## Computed density, bulk modulus and longitudinal speed of sound of crystals that contain nickel

Using UPET at the PET-OMat-S level, we obtain the density, bulk modulus and longitudinal speed of sound of 10 crystals that contain nickel, listed in the table. The mean atomic mass does not come from the calculations. It follows from the formula.

```
crystal     structure  density (g/cm³)  bulk modulus (GPa)  longitudinal speed of sound (km/s)  mean atomic mass (u)
Ni2BC            C2/m            7.073               216.3                                 6.6                  35.1
AlNi2Cu2         R-3m            7.601               149.3                                 5.4                  54.3
FeCoNi           I4mm            8.638               171.3                                 5.3                  57.8
Co2NiCu          P3m1            9.021               174.7                                 5.6                  60.0
Zn3GaNi3As       Amm2            8.104               114.4                                 4.4                  64.6
NbGaNi2        P4/mmm            8.735               173.0                                 5.5                  70.0
NiCuRu2          Pmmm           10.644               226.4                                 5.6                  81.1
AlNiAgPt         Pmmm           11.262               159.8                                 4.6                  97.2
LaNiAg          P-62m            8.030                70.9                                 3.6                 101.8
Ni2Bi3          P-3m1           10.699                61.3                                 2.6                 148.9
```

Crystals with a higher longitudinal speed of sound mostly have a higher bulk modulus as well. Ni2BC departs from this tendency. Its longitudinal speed of sound is higher than that of NiCuRu2 (6.6 km/s against 5.6 km/s), but its bulk modulus is lower (216.3 GPa against 226.4 GPa). Ni2BC has the highest longitudinal speed of sound in the table (6.6 km/s), and Ni2Bi3 has the lowest longitudinal speed of sound (2.6 km/s).